# Calculated band gaps for crystals that contain silver

In this section we look at 8 crystals that contain silver, whose band gaps were calculated with MS0 in VASP 6.6.1 and are given in the table below. Before these calculations were made, the crystal structures had been relaxed with a different method, HSE06. Unlike the other columns, the mean atomic mass is not calculated but simply read off from the formula.

```
crystal	structure	band gap (eV)	mean atomic mass (u)
InAg2BS4	I-4	1.5	58.7
BeAg2SnS4	I-4	1.4	59.0
Ag3AsS4	Pmn2_1	0.9	65.8
AlAgSe2	I-42d	1.8	73.2
Zn2GaAgSe4	I-42m	1.1	78.0
AlInAg2Se4	I-4	1.0	84.2
InAgSe2	I-42d	0.3	95.2
AlCdAgTe3	Cm	0.8	105.0
```

We can see a general tendency here: where the mean atomic mass is higher, the band gap is mostly smaller. Looking closely, AlAgSe2 and BeAg2SnS4 do not fit the pattern. The mean atomic mass is 73.2 u for AlAgSe2 and 59.0 u for BeAg2SnS4, while the band gap is 1.8 eV for AlAgSe2 and 1.4 eV for BeAg2SnS4, so the band gap of AlAgSe2 is larger. We see the same kind of departure in Zn2GaAgSe4 and Ag3AsS4. Of the two, Zn2GaAgSe4 has the higher mean atomic mass, with 78.0 u against 65.8 u for Ag3AsS4, and yet the band gap of Zn2GaAgSe4, 1.1 eV, is larger than that of Ag3AsS4, 0.9 eV. The band gap is largest for AlAgSe2, where it reaches 1.8 eV, and smallest for InAgSe2, where it comes to 0.3 eV.